We have now calculated the distance to the site's neighbours, change in volume per atom, density of states near the Fermi level and substitution energy for 6 selenium-doped crystals, using PBEsol in GPAW, and the results are collected in the table.

```json
[
  {"crystal": "MoP", "crystal structure": "WC type", "defect": "Se-doped, cell of 36 atoms", "mean distance to neighbours (Å)": 2.495, "change in volume (%)": 0.792, "DOS within 0.4 eV of the Fermi level (states/eV per atom)": 0.400, "substitution energy (eV)": 1.439},
  {"crystal": "BaIr2P2", "crystal structure": "I4/mmm", "defect": "Se-doped, cell of 25 atoms", "mean distance to neighbours (Å)": 2.748, "change in volume (%)": 1.156, "DOS within 0.4 eV of the Fermi level (states/eV per atom)": 0.416, "substitution energy (eV)": 0.928},
  {"crystal": "LiFeP", "crystal structure": "P4/nmm", "defect": "Se-doped, cell of 24 atoms", "mean distance to neighbours (Å)": 2.296, "change in volume (%)": 1.005, "DOS within 0.4 eV of the Fermi level (states/eV per atom)": 0.475, "substitution energy (eV)": 0.437},
  {"crystal": "CuS2", "crystal structure": "Pa-3", "defect": "Se-doped, cell of 24 atoms", "mean distance to neighbours (Å)": 2.185, "change in volume (%)": 1.203, "DOS within 0.4 eV of the Fermi level (states/eV per atom)": 0.495, "substitution energy (eV)": 0.238},
  {"crystal": "KTiPBr2", "crystal structure": "P-6m2", "defect": "Se-doped, cell of 35 atoms", "mean distance to neighbours (Å)": 2.520, "change in volume (%)": 0.658, "DOS within 0.4 eV of the Fermi level (states/eV per atom)": 0.268, "substitution energy (eV)": -1.393},
  {"crystal": "Y2AsBr3", "crystal structure": "P4/mmm", "defect": "Se-doped, cell of 24 atoms", "mean distance to neighbours (Å)": 2.899, "change in volume (%)": -0.080, "DOS within 0.4 eV of the Fermi level (states/eV per atom)": 0.184, "substitution energy (eV)": -1.795}
]
```

Of the crystals in the table, Se-doped CuS2 has the largest change in volume per atom, at 1.203 %, and Se-doped Y2AsBr3 the smallest, at −0.080 %. Where the change in volume per atom is larger, the density of states near the Fermi level is usually higher too. Compare Se-doped BaIr2P2 with Se-doped LiFeP. The change in volume per atom is larger for Se-doped BaIr2P2 (1.156 % against 1.005 %), but the density of states near the Fermi level of Se-doped BaIr2P2 is lower (0.416 states/eV per atom against 0.475 states/eV per atom). For these defects, which are neutral, the energies assume atoms are exchanged with the pure elements.